Crystals of space group Amm2: band gaps

The table below lists band gaps for 6 crystals of space group Amm2, calculated with PBEsol in GPAW. The crystal structures had been relaxed with LDA before these calculations. The mean atomic mass needs no calculation, since it follows from the formula of each crystal.

```
crystal    band gap (eV)  mean atomic mass (u)
In2TeS              0.00                  97.3
ZrTiPb2O6           2.14                  64.9
AlIn3Sb4            0.21                 107.3
TiVSi4              0.00                  35.2
BaSrHf2O6           3.63                  67.8
Ir2Ru               0.00                 161.8
```

In this table I see no clear relation between mean atomic mass and band gap. As is usual for PBEsol, the calculated band gaps are likely to be smaller than measured ones.